This table gives calculated density and lattice parameter a for 9 crystals of space group P6/mmm that contain platinum. The calculations used PET-OMAD-S and were run in UPET 0.3.1. Unlike the other columns, the mean atomic mass is derived from the formula rather than from the calculations.

\begin{tabular}{lrrr}
\hline
crystal & density (g/cm³) & a (Å) & mean atomic mass (u) \\
\hline
PtGe2 & 11.3 & 4.55 & 113.45 \\
SrGa2Pt3 & 12.5 & 5.61 & 135.38 \\
NaAlPt3 & 12.6 & 5.44 & 127.04 \\
CaPt5 & 15.8 & 5.31 & 169.25 \\
LiPt5 & 15.9 & 5.21 & 163.72 \\
SrPt5 & 16.1 & 5.40 & 177.17 \\
BaPt5 & 16.3 & 5.52 & 185.46 \\
YPt5 & 16.7 & 5.27 & 177.38 \\
LaPt5 & 16.7 & 5.40 & 185.72 \\
\hline
\end{tabular}

The lattice parameter a and the mean atomic mass of these crystals show no evident connection. The largest lattice parameter a belongs to SrGa2Pt3 (5.61 Å), the smallest to PtGe2 (4.55 Å). In the series CaPt5 5.31 Å, SrPt5 5.40 Å, BaPt5 5.52 Å, where one element is replaced by the next one down in the same group, the lattice parameter a rises at each step.